**The densities of states near the Fermi level of crystals that contain boron**

The following table holds results for 12 crystals that contain boron, namely their densities of states near the Fermi level. These were computed with LDA in Elk. The calculations start from structures that were relaxed earlier with PBEsol. The mean atomic mass in the table is not a result of the calculations. It follows directly from the chemical formula.

```
crystal  structure  DOS within 0.2 eV of the Fermi level (states/eV per atom)  mean atomic mass (u)
Sc2BN3       P-3m1                                                      0.016                    24
YB6          Pm-3m                                                      0.121                    22
LaB6         Pm-3m                                                      0.132                    29
NbB2        P6/mmm                                                      0.333                    38
AlBSbP        P3m1                                                      0.350                    48
CuRuBC        Amm2                                                      0.448                    47
TiB           Pnma                                                      0.509                    29
Sc3BBi       Pm-3m                                                      0.539                    71
TiNi2B     Heusler                                                      0.722                    44
LaRh3B       Pm-3m                                                      0.726                    92
Sc3TlB       Pm-3m                                                      0.907                    70
Sc3InB       Pm-3m                                                      0.979                    52
```

Looking at the density of states near the Fermi level column, Sc3InB comes out on top with 0.979 states/eV per atom and Sc2BN3 at the bottom with 0.016 states/eV per atom. In this table, a higher mean atomic mass mostly goes along with a higher density of states near the Fermi level. This does not hold for AlBSbP and TiB. Although AlBSbP has the higher mean atomic mass of the two (48 u against 29 u), its density of states near the Fermi level is lower, at 0.350 states/eV per atom against 0.509 states/eV per atom. Likewise, Sc3BBi has a higher mean atomic mass than Sc3InB (71 u and 52 u), while its density of states near the Fermi level is lower than that of Sc3InB (0.539 states/eV per atom and 0.979 states/eV per atom).